Below, the ionisation energy and band gap of 15 single layers are shown. These values were obtained from optB86b-vdW calculations in VASP 6.6.1. Relaxation of the structures was done beforehand, with PBEsol.

```
crystal   ionisation energy (eV)  band gap (eV)
InClO                      7.792          2.783
GeS                        4.627          1.312
Ge4SeS3                    4.552          1.200
ZrHf2S6                    6.460          1.131
Ge2SeS                     4.497          1.117
HfS2                       7.029          1.074
Hf3SeS5                    6.895          1.015
Ge4Se3S                    4.425          1.002
ZrSn2S6                    6.705          0.951
GeSe                       4.357          0.908
Hf3Se5S                    6.518          0.875
Bi3SbTe6                   5.384          0.871
HfSe2                      6.465          0.845
CrClO                      5.733          0.691
ZrTi2S6                    6.018          0.235
```

Between ionisation energy and band gap, no clear connection appears in this table. The band gap ranges from 0.235 eV for ZrTi2S6 to 2.783 eV for InClO.